# Crystals that contain nickel: net spin moments per atom

Given: the net spin moments per atom of 8 crystals that contain nickel, as calculated with optB88-vdW in SIESTA. All crystal structures had first been relaxed with LDA. Unlike the other columns, the mean atomic mass comes from the formula, not from the calculations.

| crystal | structure | net moment per atom (μB) | mean atomic mass (u) |
|---|---|---|---|
| Li2FeNi3O8 | R-3m | 0.00 | 27 |
| Fe3Ni3Se8 | C2/m | 0.17 | 70 |
| CdNiO2 | P3m1 | 0.50 | 51 |
| MnCd2NiO4 | P3m1 | 0.84 | 50 |
| Fe2Ni2Pd3Ir | Pmmm | 1.10 | 93 |
| Fe2Ni2Pd3Rh | Pmmm | 1.15 | 81 |
| Fe2CoNi2Pd3 | Pmmm | 1.23 | 76 |
| MnFe2Ni2Pd3 | Pmmm | 1.31 | 75 |

MnFe2Ni2Pd3 has the largest net spin moment per atom in the table, 1.31 μB. Li2FeNi3O8 has the smallest net spin moment per atom, 0.00 μB. Crystals with a higher mean atomic mass mostly have a larger net spin moment per atom. Compare Fe2Ni2Pd3Ir and MnFe2Ni2Pd3: Fe2Ni2Pd3Ir has the higher mean atomic mass (93 u, 75 u), but the smaller net spin moment per atom (1.10 μB, 1.31 μB). Those that contain palladium, 4 in all, average 1.20 μB in net spin moment per atom. The remaining crystals average 0.38 μB.